Computed surface energy and mean nearest-neighbour distance across films with (111) faces

Each of the 17 films with (111) faces in the table was calculated with MACE-MPA-0 in MACE 0.3.16, and the columns give the resulting surface energy and mean nearest-neighbour distance.

<table>
<tr><th>crystal</th><th>crystal structure</th><th>film</th><th>surface energy (J/m²)</th><th>mean nearest-neighbour distance (Å)</th></tr>
<tr><td>Cs2TeI6(111)</td><td>Fm-3m</td><td>20.1 Å</td><td>0.04</td><td>3.25</td></tr>
<tr><td>AuBi2(111)</td><td>fluorite</td><td>4.1 Å</td><td>0.30</td><td>3.01</td></tr>
<tr><td>Mg2Pb(111)</td><td>antifluorite</td><td>15.9 Å</td><td>0.42</td><td>2.94</td></tr>
<tr><td>Mg2Ge(111)</td><td>antifluorite</td><td>7.3 Å</td><td>0.67</td><td>2.73</td></tr>
<tr><td>La3Ga(111)</td><td>Cu3Au type</td><td>8.6 Å</td><td>0.67</td><td>3.25</td></tr>
<tr><td>IrSn2(111)</td><td>fluorite</td><td>14.7 Å</td><td>0.71</td><td>2.76</td></tr>
<tr><td>Cu2O(111)</td><td>Pn-3m</td><td>9.7 Å</td><td>0.78</td><td>1.86</td></tr>
<tr><td>Al3Ir(111)</td><td>Cu3Au type</td><td>13.3 Å</td><td>0.87</td><td>2.69</td></tr>
<tr><td>LuGa3(111)</td><td>Cu3Au type</td><td>4.9 Å</td><td>0.88</td><td>2.81</td></tr>
<tr><td>Cu3Au(111)</td><td>Cu3Au type</td><td>10.9 Å</td><td>0.99</td><td>2.63</td></tr>
<tr><td>FeSi2(111)</td><td>fluorite</td><td>9.3 Å</td><td>1.17</td><td>2.28</td></tr>
<tr><td>Ru3Sb(111)</td><td>Cu3Au type</td><td>4.5 Å</td><td>1.25</td><td>2.63</td></tr>
<tr><td>Fe3Pd(111)</td><td>Cu3Au type</td><td>4.3 Å</td><td>1.66</td><td>2.51</td></tr>
<tr><td>PdRu3(111)</td><td>Cu3Au type</td><td>13.1 Å</td><td>1.92</td><td>2.64</td></tr>
<tr><td>AlFe3(111)</td><td>Cu3Au type</td><td>6.2 Å</td><td>1.95</td><td>2.52</td></tr>
<tr><td>MnBe3(111)</td><td>Cu3Au type</td><td>11.2 Å</td><td>2.24</td><td>2.21</td></tr>
<tr><td>Ru(111)</td><td>fcc</td><td>13.2 Å</td><td>2.31</td><td>2.63</td></tr>
</table>

Where the mean nearest-neighbour distance is larger, the surface energy is usually lower. Against this tendency, PdRu3(111) combines a larger mean nearest-neighbour distance than Cu2O(111) (2.64 Å against 1.86 Å) with a surface energy that is higher (1.92 J/m² against 0.78 J/m²).

Likewise, Ru(111) has a larger mean nearest-neighbour distance than FeSi2(111), with 2.63 Å against 2.28 Å, and yet the surface energy of Ru(111), at 2.31 J/m², is higher than the value of 1.17 J/m² for FeSi2(111). The surface energy of Al3Ir(111) is 0.87 J/m² and that of PdRu3(111) is 1.92 J/m², although their mean nearest-neighbour distance is nearly the same: 2.69 Å against 2.64 Å.